The table below gives the lattice parameter a and longitudinal speed of sound of 11 crystals with the rock-salt structure, which I calculated with PET-OMat-S in UPET 0.3.1.

```
crystal	a (Å)	longitudinal speed of sound (km/s)
CrN	4.13	7.8
MgO	4.26	9.4
SnO	5.12	4.6
MgS	5.23	7.3
KF	5.42	4.6
MgSe	5.51	5.4
SnAs	5.80	4.2
AlTe	5.86	4.2
MgTe	5.97	4.3
NaBr	6.04	3.4
TlI	7.12	1.9
```

At the top end of longitudinal speed of sound is MgO with 9.4 km/s. At the bottom end is TlI with 1.9 km/s. On the whole, the lattice parameter a falls as the longitudinal speed of sound rises, though not for every pair. The tendency does not hold for MgSe and SnO. Although MgSe has the higher longitudinal speed of sound, 5.4 km/s compared with 4.6 km/s, its lattice parameter a of 5.51 Å is larger than the 5.12 Å of SnO. Among the 4 entries that contain magnesium, the longitudinal speed of sound averages 6.6 km/s. The remaining crystals average 4.4 km/s.